## Calculated values of formation energy, density and mean nearest-neighbour distance across crystals that contain aluminium

We compute the formation energy, density and mean nearest-neighbour distance of 12 crystals that contain aluminium with SevenNet-l3i5, using SevenNet 0.13.0, and collect the results in the table below. We derive the mean atomic mass from each formula, independently of the calculations.

```
crystal       structure  formation energy (eV/atom)  density (g/cm³)  mean atomic mass (u)  mean nearest-neighbour distance (Å)
Ca4Al6O13         I-43m                       -3.05            2.519                  23.1                                1.885
LaNb2AlO8            C2                       -2.76            5.545                  40.0                                1.943
CdAl2O4            Cmcm                       -2.34            5.558                  32.9                                1.972
Al2AgAuO4          C2/m                       -1.94            7.617                  52.9                                1.981
MgAl2O4          I4/mmm                       -1.91            3.358                  20.3                                1.766
LaAlSe3        P6_3/mmc                       -1.31            4.741                  80.6                                2.614
Al5InN6              R3                       -1.16            4.058                  27.8                                1.921
ZrAl3            I4/mmm                       -0.49            4.040                  43.0                                2.798
AlGa2InP4            C2                       -0.43            3.797                  50.6                                2.409
BaAl2In2           Imm2                       -0.31            5.135                  84.2                                2.957
NbCr2Al2MoC2       P3m1                       -0.27            6.011                  46.4                                2.219
Al5Sb4As            R3m                       -0.22            3.990                  69.7                                2.637
```

A larger mean nearest-neighbour distance mostly goes with a higher mean atomic mass in this set. One exception is ZrAl3: its mean nearest-neighbour distance is larger than that of Al2AgAuO4 (2.798 Å against 1.981 Å), yet its mean atomic mass is lower (43.0 u against 52.9 u). The table spans mean nearest-neighbour distance values between 1.766 Å, for MgAl2O4, and 2.957 Å, for BaAl2In2.